The table lists the density, minimum direct gap and lattice parameter a of 13 crystals of space group R-3m that contain selenium, all calculated with optB88-vdW in CP2K 2026.2.

```
crystal   density (g/cm³)  minimum direct gap (eV)  a (Å)
Sc2Te2Se             5.02                    1.039  4.015
As2Te2Se             5.73                    0.465  4.048
NaInSe2              4.93                    1.005  4.053
LiYSe2               4.54                    2.736  4.062
Sc4Te5Se             5.08                    0.881  4.083
LuTlSe2              7.86                    1.843  4.096
YTlSe2               6.39                    1.971  4.173
Ge2TeSe              5.62                    0.339  4.192
Pb2SeS               7.45                    0.509  4.359
Bi2Te2Se             7.22                    0.198  4.402
LaTlSe2              6.37                    2.052  4.421
Bi4Te5Se             7.23                    0.283  4.452
Pb2TeSe              7.65                    0.629  4.570
```

The largest lattice parameter a in the table belongs to Pb2TeSe (4.570 Å), the smallest to Sc2Te2Se (4.015 Å). Crystals with a higher density mostly have a larger lattice parameter a as well. Compare LuTlSe2 and LaTlSe2. Although the density of LuTlSe2 is higher (7.86 g/cm³ against 6.37 g/cm³), its lattice parameter a (4.096 Å) is smaller than the 4.421 Å of LaTlSe2.